Calculated change in volume per atom and distance to the site's neighbours of point defects in crystals that contain tin

The table lists the change in volume per atom and distance to the site's neighbours of 10 point defects in crystals that contain tin, calculated with PBE in VASP 6.6.1.

| crystal | crystal structure | defect | change in volume (%) | mean distance to neighbours (Å) |
|---|---|---|---|---|
| Si3SnO8 | C2/m | 6.25% N | 0.793 | 1.910 |
| SiGeSnN4 | Pm | Sb-doped, cell of 28 atoms | 2.675 | 2.051 |
| ZnSnO3 | R3c | Bi-doped, cell of 40 atoms | 1.968 | 2.236 |
| Sn3N4 | Fd-3m | 12.5% O | 3.130 | 2.260 |
| Cu2ZnSnS4 | I-4 | Ga-doped, cell of 32 atoms | −1.721 | 2.332 |
| Mg4GeSnO8 | P3m1 | Li-doped, cell of 28 atoms | 2.442 | 2.376 |
| Sn2SeS3 | Ima2 | Al-doped, cell of 24 atoms | −2.746 | 2.489 |
| Si5Ge2Sn | R3m | In-doped, cell of 32 atoms | −0.256 | 2.553 |
| Si7Sn | P-43m | Bi-doped, cell of 32 atoms | 2.179 | 2.734 |
| Cu2ZnSnSe4 | I-42m | Bi-doped, cell of 32 atoms | 1.083 | 2.787 |

The largest distance to the site's neighbours belongs to Bi-doped Cu2ZnSnSe4, at 2.787 Å. The smallest distance to the site's neighbours belongs to Si3SnO8 with 6.25% N, at 1.910 Å. In this set, the distance to the site's neighbours is no guide to the change in volume per atom. The 3 crystals that contain oxygen have a mean distance to the site's neighbours of 2.174 Å, the others one of 2.458 Å.